Density of states near the Fermi level and mean nearest-neighbour distance across films that contain tantalum, as calculated

The table below lists the density of states near the Fermi level and mean nearest-neighbour distance of 9 films that contain tantalum, all calculated with PBEsol in GPAW.

```
crystal         crystal structure                     film  DOS within 0.2 eV of the Fermi level (states/eV per atom)  mean nearest-neighbour distance (Å)
TaO2(110)                I4_1/amd                    5.7 Å                                                        0.4                                 1.91
TiTaC2(110)                P4/mmm                    4.4 Å                                                        0.4                                 2.13
Ta2NbC3(110)                    –   9 Å, Nb at the surface                                                        0.4                                 2.15
Ta2AsP(100)                  Imm2                   10.1 Å                                                        0.5                                 2.49
Ta2NbP3(10-10)              P-62m                   19.7 Å                                                        0.3                                 2.50
TiTaSi2(010)                P-6m2                    5.8 Å                                                        0.8                                 2.52
TaW3Si8(001)                 C2/m                    4.0 Å                                                        0.9                                 2.53
Ta2GeTe(010)                 Imm2                    5.4 Å                                                        0.7                                 2.65
Ta5Nb9Au6(110)                  –  12 Å, Au at the surface                                                        1.0                                 2.76
```

At the top stands Ta5Nb9Au6(110), whose density of states near the Fermi level of 1.0 states/eV per atom is the highest in the table. At the other end lies Ta2NbP3(10-10), at 0.3 states/eV per atom. In most rows, mean nearest-neighbour distance and density of states near the Fermi level move together: a larger mean nearest-neighbour distance usually comes with a higher density of states near the Fermi level. One pair that goes against it is Ta2NbP3(10-10) and TaO2(110). Although Ta2NbP3(10-10) has the larger mean nearest-neighbour distance, 2.50 Å compared with 1.91 Å, its density of states near the Fermi level of 0.3 states/eV per atom is lower than the 0.4 states/eV per atom of TaO2(110). A close match in mean nearest-neighbour distance does not guarantee one in density of states near the Fermi level. Ta2AsP(100) (2.49 Å) and TiTaSi2(010) (2.52 Å) show this, with densities of states near the Fermi level of 0.5 states/eV per atom and 0.8 states/eV per atom.